The table lists the maximum atomic spin moment and mean nearest-neighbour distance of 16 crystals that contain cobalt, calculated with PBEsol in Quantum ESPRESSO.

\begin{tabular}{lrr}
\hline
crystal & max. spin moment of an atom (μB) & mean nearest-neighbour distance (Å) \\
\hline
MnCoPt2 (P3m1) & 3.3 & 2.5479 \\
Fe6CoPd5 (P4/mmm) & 2.9 & 2.5993 \\
MnCo2Ge (Heusler) & 2.9 & 2.4451 \\
FeCoAu (Pmm2) & 2.8 & 2.5013 \\
Fe2Co3Pt (Cmmm) & 2.8 & 2.4115 \\
MnFeCoPt (Pmmm) & 2.7 & 2.5611 \\
FeCo (Pmm2) & 2.7 & 2.4118 \\
FeCo3 (Cmmm) & 2.5 & 2.4656 \\
Fe3Co2 (Fmmm) & 2.5 & 2.4154 \\
Li2CoCl4 (Cmmm) & 2.5 & 2.4292 \\
Na3Ti2CoO6 (C2/m) & 2.1 & 2.0778 \\
Co2Rh (Immm) & 1.9 & 2.5139 \\
YCoNi4 (Cmmm) & 1.5 & 2.4464 \\
TiCo2Sn (Heusler) & 1.1 & 2.6004 \\
FeCo3Si4 (R3) & 0.3 & 2.2841 \\
Co3Mo (Cu3Au type) & 0.2 & 2.5015 \\
\hline
\end{tabular}

The mean nearest-neighbour distance ranges from 2.0778 Å for Na3Ti2CoO6 to 2.6004 Å for TiCo2Sn. Sorting by maximum atomic spin moment gives no clear order in mean nearest-neighbour distance.